# Computed mean nearest-neighbour distance, band gap and formation energy of selected crystals that contain oxygen

Using PBEsol in VASP, I worked out the mean nearest-neighbour distance, band gap and formation energy for 16 crystals that contain oxygen, and these calculated values make up the table below.

| crystal | mean nearest-neighbour distance (Å) | band gap (eV) | formation energy (eV/atom) |
|---|---|---|---|
| CaCO3 (Ama2) | 1.50 | 4.52 | -2.3163 |
| CaSO4 (F-43m) | 1.60 | 5.18 | -2.2049 |
| ZrSiO4 (I4_1/a) | 1.74 | 4.29 | -3.2092 |
| Na2CrO4 (Cmcm) | 1.84 | 2.75 | -1.9841 |
| SiGeSnPbO8 (Imm2) | 1.87 | 0.46 | -1.6988 |
| Hf2SiSnO8 (P-1) | 1.91 | 2.95 | -2.8639 |
| ZnCoO2 (Cm) | 1.95 | 0.00 | -1.0258 |
| Mg2CdCoO4 (Pm) | 1.98 | 0.00 | -1.7162 |
| GeSn3O8 (Pmm2) | 1.98 | 0.80 | -1.7401 |
| ZrHfSn2O8 (C222) | 2.05 | 3.21 | -2.6244 |
| Gd2CuO4 (I4/mmm) | 2.12 | 0.00 | -2.7498 |
| Sr2CuTeO6 (Fm-3m) | 2.12 | 0.00 | -1.8914 |
| ScAl2GeNO (R-3m) | 2.13 | 0.00 | -1.3975 |
| CaFeBrO2 (C2/m) | 2.20 | 0.00 | -1.9163 |
| K4PbO4 (P-1) | 2.34 | 1.79 | -1.3269 |
| Y4P2O3 (P-6m2) | 2.40 | 0.00 | -2.4996 |

On the whole, crystals with a larger band gap have a smaller mean nearest-neighbour distance, although the pattern is not perfect. K4PbO4 and ZnCoO2 are a case where the tendency fails, since K4PbO4 has the larger band gap (1.79 eV compared with 0.00 eV) but a mean nearest-neighbour distance that is larger (2.34 Å compared with 1.95 Å). Looking at the mean nearest-neighbour distance, the two ends of the range are Y4P2O3 at 2.40 Å and CaCO3 at 1.50 Å.